Below are 10 crystals that contain oxygen with their band gaps. The values come from HSE06+D3(BJ)-ATM calculations run in the unnamed plane-wave code. The structures were relaxed with a different method, r2SCAN, before these calculations. The mean atomic mass comes from the formula alone, not from the calculations.

| crystal | structure | mean atomic mass (u) | band gap (eV) |
|---|---|---|---|
| CaTiO3 | Amm2 | 27 | 3.793 |
| CaTiO3 | cubic perovskite | 27 | 3.394 |
| NaMgGaO3 | C2/c | 28 | 3.978 |
| MgZnO2 | Cm | 30 | 3.789 |
| KTi2BiO6 | Fm-3m | 44 | 2.855 |
| ZrHfO4 | I-4m2 | 56 | 5.713 |
| YTaO4 | P-4m2 | 56 | 3.980 |
| BaSrHf2O6 | Imm2 | 68 | 5.488 |
| LuTaO4 | P-4m2 | 70 | 3.871 |
| Bi4SbIO4 | C2/m | 115 | 0.000 |

The band gap is largest for ZrHfO4, at 5.713 eV, and smallest for Bi4SbIO4, at 0.000 eV. Sorted by band gap, the crystals show no orderly pattern in their mean atomic masses.